Here are 10 crystals that contain ruthenium with their electron–phonon coupling constant, minimum optical phonon frequency and phonon-limited resistivity at 300 K. Every value comes from a PBEsol calculation in the unnamed plane-wave code.

| crystal | structure | electron–phonon coupling λ | min. optical phonon at Γ (cm⁻¹) | resistivity from phonons at 300 K (μΩ cm) |
|---|---|---|---|---|
| Nb2CuRu | I4/mmm | 0.9 | 147.3 | 31.0 |
| BaRu2As2 | I4/mmm | 0.2 | 81.4 | 26.1 |
| ZrRu2Si2 | I4/mmm | 0.4 | 104.6 | 22.6 |
| Pt3Ru3W2 | P-6m2 | 0.3 | 94.2 | 22.5 |
| Al3NiCuRu | P3m1 | 0.5 | 130.9 | 17.3 |
| Ti5Ru3 | P4/mmm | 0.3 | 86.0 | 16.5 |
| NiCuRu | P3m1 | 0.4 | 114.9 | 13.3 |
| NiRu | R-3m | 0.5 | 141.2 | 10.5 |
| Ti3Ru2W | P4/mmm | 0.3 | 101.4 | 9.9 |
| PtRu2 | Immm | 0.4 | 129.8 | 9.1 |

As the electron–phonon coupling constant goes up, the minimum optical phonon frequency mostly goes up with it.